## Crystals of space group P2_1/c: calculated maximum atomic spin moments

The table lists the maximum atomic spin moments of 14 crystals of space group P2_1/c, calculated with PBE in GPAW 26.7.0. The mean atomic mass is not a calculated result but follows directly from the chemical formula.

| crystal | max. spin moment of an atom (μB) | mean atomic mass (u) |
|---|---|---|
| NaMnF4 | 3.64 | 25.7 |
| NbVO4 | 1.70 | 34.6 |
| Na2CuF4 | 0.71 | 26.5 |
| TiNbO4 | 0.38 | 34.1 |
| VO2 | 1.04 | 27.6 |
| VTeO4 | 0.98 | 40.4 |
| TaMoO4 | 2.28 | 56.8 |
| CrSe2O6 | 1.92 | 34.0 |
| CuF2 | 0.74 | 33.8 |
| TaRuO4 | 0.76 | 57.7 |
| VWO4 | 1.78 | 49.8 |
| TaFeO4 | 3.82 | 50.1 |
| Ca2VSbO6 | 1.46 | 34.9 |
| TiVO4 | 0.93 | 27.1 |

In this table, the maximum atomic spin moment and the mean atomic mass vary largely independently of each other.